Calculated values of shear modulus, longitudinal speed of sound and elastic constant C33 are reported here for 13 crystals of space group P4/mmm. They were obtained with UPET 0.3.1 at the PET-OMat-S level.

```
crystal	shear modulus (GPa)	longitudinal speed of sound (km/s)	C33 (GPa)
Co6WMo	124	6.013	359
SrLaFe2O5	50	5.653	154
MnGa2Cu	46	4.677	144
FePd3	56	4.354	178
TiAl	62	7.103	145
CoNi	94	5.944	277
AlGeAsSe	42	4.969	151
HfZnPd6	54	4.406	183
TaAl3Ni2	75	5.786	193
TaCrN2	101	6.085	584
PbSnS2	26	3.820	130
FeNi6Sb	74	5.480	232
Ti2MnFe	74	6.444	317
```

TiAl shows the highest longitudinal speed of sound of all entries, 7.103 km/s. At the other end of the range lies PbSnS2, with 3.820 km/s. There is a broad tendency for the longitudinal speed of sound to increase with the shear modulus: entries with a higher shear modulus mostly show a higher longitudinal speed of sound. A comparison of CoNi and TiAl runs against this tendency. CoNi has the higher shear modulus of the two (94 GPa against 62 GPa), while its longitudinal speed of sound (5.944 km/s) is lower than that of TiAl (7.103 km/s).